# Exercise: volume per atom and density for a set of crystals of three elements

We calculated the volume per atom and density for 17 crystals of three elements with PBE+D3(BJ) in the unnamed plane-wave code. The results are given in the table. The column for mean atomic mass did not come from the calculations. It was worked out from the formula.

| crystal | structure | volume per atom (Å³) | mean atomic mass (u) | density (g/cm³) |
|---|---|---|---|---|
| ScB7N8 | P-6m2 | 9.9 | 15 | 2.4 |
| MnCo5O12 | C2/m | 10.2 | 30 | 4.9 |
| B5SbP6 | Amm2 | 16.2 | 30 | 3.1 |
| HfNCl | R-3m | 17.0 | 76 | 7.4 |
| NbMo3S8 | Pm | 17.8 | 53 | 5.0 |
| PdPtSe4 | P2/m | 19.5 | 103 | 8.7 |
| AlBAs2 | Amm2 | 20.8 | 47 | 3.7 |
| Sn4Se3S5 | P3m1 | 22.4 | 73 | 5.4 |
| Al2TeSe2 | R-3m | 22.8 | 68 | 5.0 |
| BiSbS3 | Cm | 24.3 | 85 | 5.8 |
| MgCd5S6 | P3m1 | 24.6 | 65 | 4.4 |
| TiBr2F2 | Cmmm | 24.6 | 49 | 3.3 |
| SiGeS4 | Pccm | 24.6 | 38 | 2.6 |
| HfPt2Te6 | C2/m | 26.4 | 148 | 9.3 |
| VBiSe4 | Cmcm | 28.4 | 96 | 5.6 |
| ScSbTe3 | P2/m | 30.2 | 110 | 6.0 |
| BiSbBr | Cm | 32.0 | 137 | 7.1 |

On the whole, the volume per atom was larger where the mean atomic mass was higher. Comparing HfNCl with SiGeS4 gave a counterexample. The mean atomic mass of HfNCl, 76 u, was higher than that of SiGeS4, 38 u, whereas its volume per atom, 17.0 Å³, was smaller than the 24.6 Å³ found for SiGeS4.